Listed below are 7 films with (110) faces that contain hafnium with their work function, density of states near the Fermi level and surface energy, as obtained from PBEsol calculations in VASP.

| crystal | crystal structure | film | work function (eV) | DOS within 0.2 eV of the Fermi level (states/eV per atom) | surface energy (J/m²) |
|---|---|---|---|---|---|
| Zr2HfN3(110) | I4/mmm | 9.1 Å | 2.20 | 0.381 | 1.7 |
| CeHfN2(110) | P4/mmm | 4.8 Å | 2.46 | 1.186 | 1.1 |
| Hf2CN(110) | P4/mmm | 4.6 Å | 2.74 | 0.316 | 2.0 |
| SrHf5(110) | P2/m | 11.1 Å | 2.89 | 1.293 | 1.3 |
| Hf4NbC5(110) | I4/mmm | 4.6 Å | 3.21 | 0.247 | 2.1 |
| HfTaC2(110) | P4/mmm | 6.8 Å | 3.38 | 0.270 | 1.8 |
| HfFe2W(110) | P4/mmm | 6.4 Å | 4.40 | 0.762 | 2.4 |

The highest surface energy in the table belongs to HfFe2W(110) (2.4 J/m²), the lowest surface energy to CeHfN2(110) (1.1 J/m²). Crystals with a higher surface energy tend to have a larger work function. The tendency does not hold in every case. Compare Zr2HfN3(110) and CeHfN2(110): the former has the higher surface energy (1.7 J/m² against 1.1 J/m²), but its work function is smaller (2.20 eV against 2.46 eV).